**Defect formation energy, gap between filled and empty levels and outward shift of the neighbours calculated for point defects in crystals that contain nitrogen**

The table below gives the defect formation energy, gap between filled and empty levels and outward shift of the neighbours for 12 point defects in crystals that contain nitrogen. All values were obtained from r2SCAN calculations carried out in VASP 6.6.1.

| crystal | crystal structure | defect | defect formation energy (eV) | gap between filled and empty levels (eV) | mean outward shift of neighbours (Å) |
|---|---|---|---|---|---|
| YSc2N3 | C2/m | N vacancy (site 3 of 4), cell of 23 atoms | 4.03 | 0.00 | 0.056 |
| BeSiN2 | I-42d | Be-on-Si antisite, cell of 32 atoms | 5.32 | 0.00 | 0.029 |
| ScAl3Ga4N8 | Pm | Al vacancy (site 3 of 3), cell of 31 atoms | 8.80 | 0.96 | 0.261 |
| SiGe5N8 | R-3m | N vacancy (next to 4 Ge), cell of 27 atoms | 3.25 | 0.00 | -0.019 |
| Al3B5N8 | Cm | N vacancy (site 7 of 8), cell of 31 atoms | 6.68 | 0.00 | 0.114 |
| GaAlN2 | R3m | Ga-on-Al antisite, cell of 28 atoms | 1.97 | 3.11 | 0.055 |
| Ga3In2N5 | R3m | Ga-on-In antisite (site 2 of 2), cell of 30 atoms | -1.45 | 0.66 | -0.156 |
| BN | – | B vacancy, sheet, cell of 31 atoms | 7.66 | 0.11 | 0.070 |
| Ge3N4 | P31c | N vacancy (site 3 of 4), cell of 27 atoms | 3.06 | 0.00 | -0.091 |
| Sc2AlInN4 | P2/m | Sc-on-In antisite, cell of 32 atoms | -4.69 | 1.58 | -0.041 |
| ScInN2 | P3m1 | N vacancy (site 4 of 6), cell of 35 atoms | 4.65 | 0.00 | 0.096 |
| Si3Ge3N8 | R3 | Si-on-Ge antisite, cell of 28 atoms | -2.62 | 3.62 | -0.090 |

In general, the outward shift of the neighbours increases with the defect formation energy, so that a higher defect formation energy mostly goes along with a larger outward shift of the neighbours. Comparing the Be-on-Si antisite in BeSiN2 and the N vacancy in YSc2N3 shows a deviation from this behaviour, since the Be-on-Si antisite in BeSiN2 combines a higher defect formation energy (5.32 eV against 4.03 eV) with an outward shift of the neighbours that is smaller (0.029 Å against 0.056 Å).

The defects were treated as neutral, and their energies are referenced to atoms exchanged with the pure elements.